### Density, Young's modulus, volume per atom and bulk modulus, computed for crystals that contain boron

The table lists density, Young's modulus, volume per atom and bulk modulus for 13 crystals that contain boron. All values were calculated at the MACE-MPA-0 level with MACE 0.3.16.

```
crystal,structure,density (g/cm³),Young's modulus (GPa),volume per atom (Å³),bulk modulus (GPa)
Ni2BC,Pmma,7.462,139.12,7.8,262.1
AlGaB2N4,P-42m,4.341,343.29,8.3,229.5
NbMoB4,Pmmm,7.059,419.22,9.1,267.8
TaB2,I4_1/amd,12.316,607.10,9.1,328.1
B6AsP2N3,P31m,3.614,238.86,9.3,199.9
LaLuB8,Pmc2_1,6.347,301.00,10.5,184.7
Al2B2AsPN2,P3m1,3.573,182.96,12.2,128.8
GaB3P4,P-43m,3.486,160.33,13.5,121.5
LiBS2,I-42d,2.287,100.79,14.9,79.7
B6Sb5As,Cm,5.819,142.09,17.8,118.2
Al3BAs2P2,Pmm2,3.203,104.26,19.7,91.8
AlGa4BAs6,Cm,4.805,85.95,22.1,69.2
AlGaBSb3,C222_1,5.105,65.91,25.6,59.0
```

The highest Young's modulus in the table is that of TaB2 (607.10 GPa), the lowest that of AlGaBSb3 (65.91 GPa). In most cases, the higher the bulk modulus, the higher the Young's modulus. The tendency does not hold for Ni2BC compared with LaLuB8. Although Ni2BC has the higher bulk modulus (262.1 GPa, against 184.7 GPa for LaLuB8), its Young's modulus of 139.12 GPa is lower than the 301.00 GPa of LaLuB8.

These calculations do not show whether all of these crystals can be made. Some exist only on paper.